The table below holds the minimum direct gaps of 17 crystals of three elements, obtained from LDA calculations performed in SIESTA. These calculations start from structures relaxed with PBE. The mean atomic mass requires no calculation, as the formula determines it.

| crystal | structure | mean atomic mass (u) | minimum direct gap (eV) |
|---|---|---|---|
| PdPtF8 | C2 | 45.35 | 0.604 |
| HfWO5 | Pm | 63.19 | 0.641 |
| AlGa6N7 | C2/m | 38.81 | 0.755 |
| Li5ZrP3 | C2/c | 24.32 | 0.845 |
| ZrGeO4 | Cmmm | 37.98 | 1.025 |
| ZnIn2O4 | spinel | 51.29 | 1.087 |
| Sc2AlN3 | Immm | 26.49 | 1.508 |
| LiAuTe | Fddd | 110.50 | 1.669 |
| YAgF4 | R-3m | 45.46 | 2.248 |
| SiGeO4 | P-42_1m | 27.45 | 2.381 |
| BiVO4 | I4_1/amd | 53.99 | 2.651 |
| SiGeO4 | P2_12_12 | 27.45 | 2.665 |
| Rb2TeCl6 | Fm-3m | 56.80 | 2.702 |
| ZrSO | P2_13 | 46.43 | 2.910 |
| ScAl3N4 | P3m1 | 22.74 | 2.914 |
| Si2SnO6 | C2 | 30.10 | 3.229 |
| Zr3HfO8 | R-3m | 48.35 | 3.522 |

Among these crystals, the minimum direct gap of Zr3HfO8 is largest, at 3.522 eV. That of PdPtF8 is smallest, at 0.604 eV. The data give no clear link between the minimum direct gap and the mean atomic mass. Averaged over the 3 crystals that contain silicon, the minimum direct gap is 2.758 eV. The remaining crystals average 1.792 eV.